Calculations with r2SCAN in the unnamed plane-wave code yield the minimum optical phonon frequency and band gap for 9 crystals of space group Pmn2_1. These values make up the table.

```
crystal     min. optical phonon at Γ (cm⁻¹)  band gap (eV)
GaAlN2                                163.8          3.452
CsRbPb2I6                              16.6          2.853
Ga2SbAs                                56.2          0.342
Li2ZnSiS4                              76.2          3.407
InAlN2                                106.2          1.478
CdCu2SiS4                              51.5          1.434
CsRbPb2Br6                             19.2          3.246
CsRbPb2Cl6                             22.2          3.675
Zn2SeS                                 58.6          2.150
```

The minimum optical phonon frequency ranges from 16.6 cm⁻¹ for CsRbPb2I6 to 163.8 cm⁻¹ for GaAlN2. No clear trend links the minimum optical phonon frequency to the band gap here.

GaAlN2 and Li2ZnSiS4 match closely in band gap, at 3.452 eV and 3.407 eV respectively. Their minimum optical phonon frequencies, 163.8 cm⁻¹ and 76.2 cm⁻¹, do not. The series CsRbPb2Cl6 22.2 cm⁻¹, CsRbPb2Br6 19.2 cm⁻¹, CsRbPb2I6 16.6 cm⁻¹ replaces one element by its heavier homologues. Each replacement lowers the minimum optical phonon frequency.